Computed maximum zone-centre phonon frequency without LO shift and band gap of crystals of space group R3m

Calculations with PBE in VASP 6.6.1 supplied the maximum zone-centre phonon frequency without LO shift and band gap shown here for 14 crystals of space group R3m.

```
crystal,"max. phonon at Γ, no LO shift (cm⁻¹)",band gap (eV)
Ca2ZrHfO6,831.94,3.734
KLuTeS,220.83,1.314
MgZnTe2,253.88,1.250
AlAuAsBr,363.73,0.874
MnCdTe2,176.74,0.397
Si6GeSn,463.84,0.251
Si3Sn,456.58,0.191
AlAsPN,637.68,0.185
AlGaPN,653.12,0.000
Ag2HN,3121.78,0.000
HgCdSe2,169.12,0.000
InAuTeSe,154.48,0.000
Al2Ga3SbAs4,349.27,0.000
Al2GaIn2Sb5,306.03,0.000
```

In this set, knowing the maximum zone-centre phonon frequency without LO shift of a crystal says little about its band gap.

With PBE, calculated band gaps usually come out smaller than measured values. Calculations of this kind do not show whether all of these crystals can be made. Some exist only on paper.